Here are 13 crystals of space group P4/m. We calculated their formation energy, lattice parameter a and Poisson's ratio with MACE-MPA-0, using MACE.

| crystal | formation energy (eV/atom) | a (Å) | Poisson's ratio |
|---|---|---|---|
| Fe5CuRh4 | 0.0133 | 6.6860 | 0.382 |
| ZrNbPb2O6 | −2.3096 | 5.8287 | 0.348 |
| HfCd2SnO6 | −2.0289 | 5.6359 | 0.308 |
| ReWS6 | −0.0538 | 6.0818 | 0.371 |
| Sc8AlInN10 | −1.6211 | 7.0845 | 0.207 |
| Li2TaNbO6 | −2.6599 | 5.4367 | 0.229 |
| Fe5NiRh4 | −0.0265 | 6.6867 | 0.378 |
| Sr2ZrHfO6 | −3.4642 | 5.8124 | 0.243 |
| Na2TaNbO6 | −2.6903 | 5.5591 | 0.196 |
| Sr2ZrSnO6 | −2.8768 | 5.7877 | 0.251 |
| Sr2HfTiO6 | −3.4036 | 5.6596 | 0.243 |
| VCrNi8 | −0.0961 | 5.6285 | 0.303 |
| Sr2HfNbO6 | −3.2067 | 5.7668 | 0.273 |

Now compare the Poisson's ratio with the formation energy. A higher Poisson's ratio mostly comes with a higher formation energy. But look at Sr2HfNbO6 and Sc8AlInN10. Sr2HfNbO6 has the higher Poisson's ratio, 0.273 against 0.207. Yet its formation energy is lower: −3.2067 eV/atom against −1.6211 eV/atom. Put Sr2ZrHfO6 and Na2TaNbO6 side by side as well. Poisson's ratio: 0.243 for Sr2ZrHfO6, 0.196 for Na2TaNbO6. So Sr2ZrHfO6 is the one with the higher Poisson's ratio. Formation energy: −3.4642 eV/atom for Sr2ZrHfO6, −2.6903 eV/atom for Na2TaNbO6. Here the formation energy of Sr2ZrHfO6 is the lower one. Which crystal has the highest formation energy? That's Fe5CuRh4, at 0.0133 eV/atom. The lowest belongs to Sr2ZrHfO6, at −3.4642 eV/atom.